## Calculated density, volume per atom and lattice parameter c for crystals of space group R3m that contain bromine

We calculated the density, volume per atom and lattice parameter c of 8 crystals of space group R3m that contain bromine with LDA, using SIESTA, and list them in the table.

```
crystal     density (g/cm³)  volume per atom (Å³)   c (Å)
Mg2BiBr               4.357                  32.2  19.177
MgHgAsBr              5.554                  28.4  20.351
Mg2PBr                2.507                  26.4  20.254
Na2Li2AsBr            2.490                  23.9  23.429
Zn2PBr                4.524                  22.2  19.773
Zr2BrN2Cl             5.216                  17.3  27.890
Hf2BrN2Cl             8.271                  16.7  27.716
Ti2BrN2Cl             4.487                  14.7  27.081
```

The volume per atom and the lattice parameter c largely run against each other: a larger volume per atom usually comes with a smaller lattice parameter c. One exception is MgHgAsBr, which has a larger volume per atom than Zn2PBr (28.4 Å³ against 22.2 Å³) but a larger lattice parameter c (20.351 Å against 19.773 Å). The comparison of Zr2BrN2Cl and Ti2BrN2Cl gives one more exception, because Zr2BrN2Cl has the larger volume per atom (17.3 Å³ against 14.7 Å³) and still a lattice parameter c that is larger, namely 27.890 Å for Zr2BrN2Cl compared with 27.081 Å for Ti2BrN2Cl. At 27.890 Å, the lattice parameter c of Zr2BrN2Cl is the largest in the table. At the other end stands Mg2BiBr, whose lattice parameter c of 19.177 Å is the smallest.